The mean nearest-neighbour distance and formation energy of 10 crystals of space group Pm that contain selenium follow, all computed in the unnamed plane-wave code with PBE+D3(BJ).

<table>
<tr><th>crystal</th><th>mean nearest-neighbour distance (Å)</th><th>formation energy (eV/atom)</th></tr>
<tr><td>VMo3Se2S6</td><td>2.39</td><td>-0.92</td></tr>
<tr><td>NbMo3Se2S6</td><td>2.43</td><td>-0.96</td></tr>
<tr><td>TaMo3Se2S6</td><td>2.43</td><td>-0.96</td></tr>
<tr><td>Ge4Se3S5</td><td>2.45</td><td>-0.27</td></tr>
<tr><td>PtSnSe2S2</td><td>2.48</td><td>-0.45</td></tr>
<tr><td>GaIn3Se4</td><td>2.59</td><td>-0.49</td></tr>
<tr><td>Ti4Te3Se5</td><td>2.60</td><td>-0.83</td></tr>
<tr><td>WMo3Te6Se2</td><td>2.66</td><td>-0.28</td></tr>
<tr><td>Sn4Te3Se2S3</td><td>2.73</td><td>-0.29</td></tr>
<tr><td>BiSbTe2Se</td><td>2.96</td><td>-0.22</td></tr>
</table>

The mean nearest-neighbour distance ranges from 2.39 Å for VMo3Se2S6 to 2.96 Å for BiSbTe2Se. A larger mean nearest-neighbour distance mostly goes with a higher formation energy. Exceptions exist, among them Ti4Te3Se5 and Ge4Se3S5. The mean nearest-neighbour distance of Ti4Te3Se5 is larger (2.60 Å versus 2.45 Å), while its formation energy is lower (-0.83 eV/atom versus -0.27 eV/atom). The formation energy of GaIn3Se4, -0.49 eV/atom, differs clearly from that of Ti4Te3Se5, -0.83 eV/atom, although their mean nearest-neighbour distances are close (2.59 Å and 2.60 Å).